# Crystals that contain aluminium: minimum direct gaps

We calculated the minimum direct gaps for 18 crystals that contain aluminium using HSE06@PBE in GPAW 26.7.0, and the results are gathered in the table. The geometries used here come from an earlier relaxation with PBE, not with the method that produced the tabulated values. No calculation is behind the mean atomic mass. It is fixed by the composition given in the formula.

| crystal | minimum direct gap (eV) | mean atomic mass (u) |
|---|---|---|
| Al4Sb3As (P-43m) | 1.458 | 69 |
| Al5GaSb4AsP (Pm) | 1.056 | 66 |
| Al2GaAs3 (P3m1) | 1.673 | 58 |
| Al2Ga3As3P2 (Imm2) | 2.025 | 55 |
| Al5GaAs6 (P31m) | 2.081 | 55 |
| LuAl2BiO6 (P4/mmm) | 4.499 | 53 |
| LuAlGa2S6 (R3) | 2.093 | 53 |
| Al2SbP (P3m1) | 0.796 | 52 |
| Al2B3As5 (C2) | 2.312 | 46 |
| InAlN2 (P-4m2) | 2.068 | 42 |
| Al2GaP3 (I-4m2) | 2.592 | 36 |
| AlGa2N3 (R3) | 3.682 | 35 |
| Al4CdSnO8 (F-43m) | 2.519 | 33 |
| Al5GaP6 (Cm) | 2.801 | 33 |
| GaAlN2 (P4/mmm) | 3.165 | 31 |
| Al2S3 (P6_1) | 4.298 | 30 |
| AlAsO3 (R3m) | 5.769 | 30 |
| AlH3 (R-3c) | 3.375 | 8 |

At 5.769 eV, AlAsO3 tops the table in minimum direct gap, while Al2SbP sits at the bottom with 0.796 eV. The mean atomic mass mostly runs against the minimum direct gap. Crystals whose minimum direct gap is larger generally show a lower mean atomic mass. There are exceptions, LuAl2BiO6 among them. Its minimum direct gap (4.499 eV) is larger than that of Al4CdSnO8 (2.519 eV), while its mean atomic mass (53 u) is higher than that of Al4CdSnO8 (33 u). Al2Ga3As3P2 is another exception. Its minimum direct gap is larger than that of Al2SbP (2.025 eV against 0.796 eV), yet its mean atomic mass, at 55 u, is higher than the 52 u of Al2SbP.